## Crystals of space group R3: mean nearest-neighbour distance and lattice parameter c

The table lists the mean nearest-neighbour distance and lattice parameter c of 13 crystals of space group R3. All values were calculated with rVV10 in VASP.

```
crystal,mean nearest-neighbour distance (Å),c (Å)
Hf3Te5Se,2.82,20.20
Ti3Te5Se,2.70,19.68
Zn2SiGeSe6,2.46,18.93
Zr3Se5S,2.66,18.45
Sn3TeSe5,2.81,18.16
LiAgTcCl6,2.42,17.37
Sn3Te5Se,3.01,17.14
AgAuTcCl6,2.41,17.09
InAgTcCl6,2.48,15.95
Sc2GaInO6,2.05,14.37
Sc2AlN3,2.00,14.23
ScAlGaInO6,1.98,14.13
Al2GaInO6,1.93,13.50
```

The mean nearest-neighbour distance of Sn3Te5Se is the largest in this set, at 3.01 Å. At the other end, Al2GaInO6 has a mean nearest-neighbour distance of 1.93 Å. There is a tendency for mean nearest-neighbour distance and lattice parameter c to move in the same direction. Crystals with a larger mean nearest-neighbour distance mostly show a larger lattice parameter c. An example against the trend is Sn3Te5Se. Its mean nearest-neighbour distance of 3.01 Å exceeds the 2.46 Å of Zn2SiGeSe6. Its lattice parameter c of 17.14 Å is nonetheless smaller than that of Zn2SiGeSe6, which is 18.93 Å. The calculations do not establish that each crystal can be made. Some of the crystals exist only on paper.